## Results for films with (100) faces: band gap, ionisation energy and electron affinity

The following table gives calculated values for 14 films with (100) faces: the band gap, ionisation energy and electron affinity, obtained with RPBE in SIESTA. The structures used here come from an earlier relaxation with PBE.

```
crystal,crystal structure,film,band gap (eV),ionisation energy (eV),electron affinity (eV)
KMgAs(100),P4/nmm,6.9 Å,0.64,3.18,2.538
Ga3As2N(100),I-4m2,3.8 Å,0.35,4.49,4.138
Ga2InAs3(100),I-4m2,8.3 Å,1.10,4.70,3.601
In5AsP4(100),Imm2,8.5 Å,1.37,4.97,3.601
Ga2In3As2P3(100),Imm2,4.1 Å,1.38,4.99,3.610
Al4GaAs5(100),Imm2,8.1 Å,1.28,5.12,3.843
Al5As4P(100),Imm2,8.0 Å,1.30,5.22,3.916
AlGa4P5(100),I-4m2,7.8 Å,1.38,5.24,3.856
AlGaS3(100),C2/m,22.7 Å,1.41,5.84,4.426
SnSiO4(100),Pmn2_1,9.0 Å,0.21,6.01,5.792
YTaO4(100),P2_1,15.5 Å,3.00,6.40,3.402
LiGeBO4(100),I-4,4.6 Å,3.85,6.75,2.900
Ga2O3(100),C2/m,12.1 Å,2.05,6.86,4.813
SiO2(100),C222_1,8.8 Å,2.63,7.02,4.392
```

With 3.85 eV, the band gap of LiGeBO4(100) is the largest in the table. The band gap of SnSiO4(100), 0.21 eV, is the smallest. On the whole, the band gap and the ionisation energy rise together: where the band gap is larger, the ionisation energy is mostly higher too.

Compare In5AsP4(100) with SnSiO4(100): the band gap is larger for In5AsP4(100) (1.37 eV) than for SnSiO4(100) (0.21 eV), while the ionisation energy of In5AsP4(100) (4.97 eV) is lower than that of SnSiO4(100) (6.01 eV). This is an exception to the tendency. Among the crystals, 5 contain oxygen. Their mean band gap is 2.35 eV, while the other crystals have a mean of 1.13 eV.